**Minimum direct gap, electron affinity, ionisation energy and surface energy of films that contain phosphorus**

The table below lists minimum direct gap, electron affinity, ionisation energy and surface energy for 9 films that contain phosphorus, all calculated with r2SCAN in the unnamed code.

```
crystal           crystal structure    film  minimum direct gap (eV)  electron affinity (eV)  ionisation energy (eV)  surface energy (J/m²)
AlGa2AsP2(11-20)               P3m1   5.9 Å                      0.8                    4.94                   5.643                  0.933
Al6As5P(010)                     Cm   6.0 Å                      0.7                    4.98                   5.696                  0.923
GaP(110)                zinc blende   9.7 Å                      1.9                    4.31                   5.562                  0.923
Ga5As2P3(11-20)                 R3m   5.9 Å                      0.8                    4.87                   5.487                  0.862
Sc2BiP(11-20)              P6_3/mmc   3.8 Å                      0.9                    4.72                   5.609                  0.834
GaInP2(110)                  Pmn2_1   3.6 Å                      0.5                    4.36                   4.847                  0.817
InP(110)                zinc blende  16.6 Å                      1.3                    4.06                   5.404                  0.722
Ga4SbAsP2(11-20)                R3m   8.1 Å                      1.6                    3.96                   5.195                  0.627
Ba4P2O(110)                    Cmce   6.5 Å                      1.1                    1.46                   2.523                  0.500
```

There is a tendency for surface energy and ionisation energy to rise together: where the surface energy is higher, the ionisation energy is usually higher too. An exception shows up with AlGa2AsP2(11-20), whose surface energy of 0.933 J/m² is higher than that of Al6As5P(010) (0.923 J/m²). Its ionisation energy, 5.643 eV, is nonetheless lower than the 5.696 eV of Al6As5P(010). Of all entries, AlGa2AsP2(11-20) shows the highest surface energy, 0.933 J/m², and Ba4P2O(110) the lowest, 0.500 J/m².